# Crystals that contain carbon: elastic constant C12, Young's modulus and elastic constant C44

Below are calculated values of the elastic constant C12, Young's modulus and elastic constant C44 for 14 crystals that contain carbon. The method throughout was PBEsol, run in VASP 6.6.1. The mean atomic mass is not a calculated result. It follows directly from the formula.

```
crystal    structure  C12 (GPa)  Young's modulus (GPa)  C44 (GPa)  mean atomic mass (u)
LiC         I4_1/acd         48                   66.5         23                   9.5
B2CS             R3m         65                  329.3        158                  16.4
Al2CO           R-3m        116                  316.4        108                  20.5
Ti2Si3C5         R3m        115                  204.5         35                  24.0
CdCN2           R-3m         61                   67.2         12                  38.1
NbCrC2        P4/mmm        194                  443.6        146                  42.2
GaFe3C         Pm-3m        127                  282.3         73                  49.9
Zr2PC         P4/mmm        144                  293.1         87                  56.4
CaSe3C          R-3c         33                   26.2         13                  57.8
HfCrC2        P4/mmm        168                  407.1        154                  63.6
Y3InC          Pm-3m         35                  159.4         64                  78.7
NaIn2TlC2      P-6m2         77                   53.1         13                  80.2
Hf2AlC          R-3m         61                  234.6         87                  99.0
Ta2VWC2         P3m1        169                  358.8        117                 103.5
```

Where the Young's modulus is higher, the elastic constant C12 is mostly higher as well, though not in every case. Compare B2CS and GaFe3C. Although B2CS has the higher Young's modulus (329.3 GPa, with 282.3 GPa for GaFe3C), its elastic constant C12 is lower, at 65 GPa against 127 GPa.